In the table that follows, 8 crystals of space group R32 that contain oxygen are listed together with their density and volume per atom. These values were not measured but calculated, with LDA in CP2K. The mean atomic mass was not a result of the calculations. It followed directly from the formula. The volumes from LDA were expected to be slightly smaller than measured, and the densities correspondingly slightly larger.

| crystal | density (g/cm³) | volume per atom (Å³) | mean atomic mass (u) |
|---|---|---|---|
| SiO2 | 2.1 | 15.53 | 20 |
| ScAlO3 | 4.1 | 9.77 | 24 |
| AlGaO3 | 5.4 | 8.94 | 29 |
| MgSnO3 | 5.8 | 11.01 | 38 |
| AlInO3 | 6.1 | 10.37 | 38 |
| CaCo2SnO6 | 6.5 | 9.58 | 37 |
| LaYGa2O6 | 6.9 | 11.14 | 46 |
| GaInO3 | 7.0 | 11.02 | 47 |

The values of the volume per atom were scattered without a clear pattern when set against the mean atomic mass. The largest volume per atom in the table was that of SiO2, 15.53 Å³, and the smallest was that of AlGaO3, 8.94 Å³.